The table lists the formation energy, volume per atom and density of 8 crystals that contain magnesium. All values were calculated with MACE-MPA-0+D3(BJ) in MACE.

```
crystal     structure  formation energy (eV/atom)  volume per atom (Å³)  density (g/cm³)
MgAlInO4          R3m                      -2.625                 11.31              4.8
MgZnO2          P-6m2                      -2.201                 11.27              4.5
MgZnO2          P-4m2                      -2.196                 11.96              4.2
Mg3Zn2CdO6         Cm                      -2.126                 12.63              4.5
MgIn4CdO8       F-43m                      -1.872                 13.57              6.3
MgCdCl4          C2/m                      -1.689                 23.16              3.3
MgSiN2          I-42d                      -1.336                 10.54              3.2
CaMgFeH6        F-43m                      -0.553                  7.86              3.0
```

The density and the formation energy tend to move in opposite directions. A higher density mostly goes with a lower formation energy. Compare MgIn4CdO8 and MgZnO2 (P-6m2). MgIn4CdO8 has a higher density, 6.3 g/cm³ against 4.5 g/cm³. Yet its formation energy is higher, -1.872 eV/atom against -2.201 eV/atom. The largest value of the density is 6.3 g/cm³, for MgIn4CdO8. The smallest is 3.0 g/cm³, for CaMgFeH6. Among the crystals, 5 contain oxygen. On average, their density is 4.9 g/cm³. The remaining crystals average 3.2 g/cm³.

Some of these crystals exist only on paper. Calculations of this kind do not show which ones can be made.